**Computed density of states near the Fermi level, mean nearest-neighbour distance and formation energy across crystals of two elements**

Below you'll find density of states near the Fermi level, mean nearest-neighbour distance and formation energy of 10 crystals of two elements, as calculated with AM05 in SIESTA 5.4.2. Keep in mind that the mean atomic mass is simply worked out from the formula.

| crystal | structure | mean atomic mass (u) | DOS within 0.2 eV of the Fermi level (states/eV per atom) | mean nearest-neighbour distance (Å) | formation energy (eV/atom) |
|---|---|---|---|---|---|
| Si4C3 | R-3m | 21.20 | 0.205 | 1.8867 | 0.435 |
| LiO | P4_2/mmc | 11.47 | 0.400 | 1.9249 | -1.140 |
| Cu2C | Pnnm | 46.37 | 0.463 | 1.9429 | 0.919 |
| Ge3C | P-4m2 | 57.48 | 0.083 | 2.1773 | 0.570 |
| In4C3 | R-3m | 70.76 | 0.049 | 2.2365 | 1.010 |
| CoP | NiAs type | 44.95 | 0.545 | 2.2690 | -0.600 |
| NiCu3 | Cu3Au type | 62.33 | 0.525 | 2.4907 | 0.027 |
| NbCu | Cmcm | 78.23 | 0.788 | 2.5508 | 0.079 |
| ZrV9 | P-6m2 | 54.97 | 1.814 | 2.6540 | 0.357 |
| Sn4As | I4/mmm | 109.95 | 0.544 | 3.1328 | 0.040 |

In general, a larger mean nearest-neighbour distance comes with a higher density of states near the Fermi level in this table. In4C3 goes against this: its mean nearest-neighbour distance is larger than that of LiO (2.2365 Å against 1.9249 Å), yet its density of states near the Fermi level is lower, 0.049 states/eV per atom against 0.400 states/eV per atom. One more exception concerns Sn4As and NbCu. The mean nearest-neighbour distance is 3.1328 Å for Sn4As and 2.5508 Å for NbCu, so the mean nearest-neighbour distance of Sn4As is larger. Even so, Sn4As ends up with a density of states near the Fermi level of 0.544 states/eV per atom, which is lower than the 0.788 states/eV per atom of NbCu. Averaged over the 4 crystals that contain carbon, the density of states near the Fermi level is 0.200 states/eV per atom, compared with 0.769 states/eV per atom for the rest.